Calculated mean nearest-neighbour distances for 11 crystals of space group P4/mmm (PBEsol, VASP 6.6.1). The mean atomic mass needs no calculation beyond the formula.

| crystal | mean nearest-neighbour distance (Å) | mean atomic mass (u) |
|---|---|---|
| CdPb3Te4 | 3.0858 | 155.6 |
| YScSb2 | 2.9886 | 94.3 |
| ErIn5Rh | 2.8601 | 120.6 |
| TiCdSeO2 | 2.2140 | 54.2 |
| NaPb3 | 3.3820 | 161.1 |
| Al2RuOs | 2.5862 | 86.3 |
| SrNb2SnO6 | 2.1716 | 48.8 |
| Co2IrSi3 | 2.4126 | 65.7 |
| BaNdV2O5 | 2.0917 | 51.5 |
| HfNbPC | 2.4133 | 78.6 |
| CuSe3 | 2.3979 | 75.1 |

There is a general tendency here for a larger mean nearest-neighbour distance to go with a higher mean atomic mass. Against the trend, YScSb2 has a mean atomic mass of 94.3 u, lower than the 120.6 u of ErIn5Rh, even though its mean nearest-neighbour distance of 2.9886 Å is larger than the 2.8601 Å of ErIn5Rh. The largest mean nearest-neighbour distance in the table is that of NaPb3 (3.3820 Å), the smallest that of BaNdV2O5 (2.0917 Å).